Elastic constant C13 and maximum zone-centre phonon frequency without LO shift computed for a set of crystals that contain magnesium

Using rev-vdW-DF2 in VASP 6.6.1, we computed the elastic constant C13 and maximum zone-centre phonon frequency without LO shift of 7 crystals that contain magnesium. The table summarizes these results.

```
crystal      structure  C13 (GPa)  max. phonon at Γ, no LO shift (cm⁻¹)
MgCl2             R-3m          9                                   343
MgPbO2            P4mm         14                                   554
MgI2         CdI2 type          7                                   259
MgZnCl4          P-4m2         13                                   405
Mg2Ga2Te2S3      P-3m1         13                                   421
MgGa2Se4          R-3m         12                                   310
MgCl2        CdI2 type          8                                   344
```

At 554 cm⁻¹, MgPbO2 shows the highest maximum zone-centre phonon frequency without LO shift of the set. MgI2 shows the lowest, with 259 cm⁻¹. A higher maximum zone-centre phonon frequency without LO shift usually goes with a higher elastic constant C13 in this set. The trend does not hold for MgCl2 (CdI2 type) and MgGa2Se4. MgCl2 (CdI2 type) has a maximum zone-centre phonon frequency without LO shift of 344 cm⁻¹, which is higher than the 310 cm⁻¹ of MgGa2Se4. Its elastic constant C13 of 8 GPa is still lower than the 12 GPa of MgGa2Se4.